Below are HSE06@PBE values of electron affinity and band gap for 12 films with (100) faces, all calculated with GPAW. Before the property calculations, each structure was relaxed with PBE.

| crystal | crystal structure | film | electron affinity (eV) | band gap (eV) |
|---|---|---|---|---|
| Sr4Sb2O(100) | I4/mmm | 10.0 Å | 2.3 | 0.87 |
| Te5Se(100) | P2 | 5.8 Å | 4.6 | 1.10 |
| SiGe4(100) | C2/m | 11.6 Å, H-capped | 3.5 | 1.47 |
| GaAlAs2(100) | P-4m2 | 14.3 Å | 4.0 | 1.51 |
| PbSbBrO2(100) | I4mm | 5.9 Å | 3.9 | 1.97 |
| Si5Ge(100) | Imm2 | 3.9 Å, H-capped | 2.7 | 2.87 |
| RbAlO2(100) | Pna2_1 | 8.5 Å | 0.7 | 3.74 |
| GeO2(100) | Pbcn | 4.4 Å | 5.6 | 3.78 |
| Cs2SnCl6(100) | Fm-3m | 11.4 Å | 4.2 | 3.98 |
| MgH2(100) | rutile | 11.3 Å | 2.4 | 4.41 |
| LiGeBO4(100) | I-4 | 11.4 Å | 3.4 | 5.19 |
| MgF2(100) | rutile | 9.4 Å | 2.8 | 8.60 |

Of all entries, GeO2(100) has the largest electron affinity, at 5.6 eV, and RbAlO2(100) the smallest electron affinity, at 0.7 eV. Knowing the band gap of a crystal here says little about its electron affinity. RbAlO2(100) and GeO2(100) nearly match in band gap (3.74 eV, 3.78 eV) but not in electron affinity (0.7 eV, 5.6 eV).